Crystals that contain niobium: calculated formation energies

I calculated the formation energies of 11 crystals that contain niobium with r2SCAN in GPAW and list the results in the table below. Note on the mass column: these values follow from the formulas and were not computed.

```
crystal           formation energy (eV/atom)  mean atomic mass (u)
Ti3Nb2VN6 (Amm2)                     −1.5215                 38.70
Ta2NbN3 (P-62m)                      −1.3578                 82.80
HfTaNbN3 (P3m1)                      −1.3283                 82.39
Ta2NbCN2 (Pm)                        −1.0325                 82.47
TaNbMoP3 (Amm2)                      −0.9330                 77.12
NbIrSi (Pnma)                        −0.9256                104.40
LiNbSe3 (C2/c)                       −0.9075                 67.35
TaNbMo2P4 (Pmm2)                     −0.8847                 73.71
Ta3NbB4 (Pm-3m)                      −0.7077                 84.87
Ta3NbSiC3 (Immm)                     −0.2489                 87.48
NbNi (Pmma)                          −0.1364                 75.80
```

The formation energy ranges from −1.5215 eV/atom for Ti3Nb2VN6 to −0.1364 eV/atom for NbNi. No consistent trend links the mean atomic mass to the formation energy among these crystals. The mean formation energy is −1.3100 eV/atom for the 4 crystals that contain nitrogen and −0.6777 eV/atom for those that do not.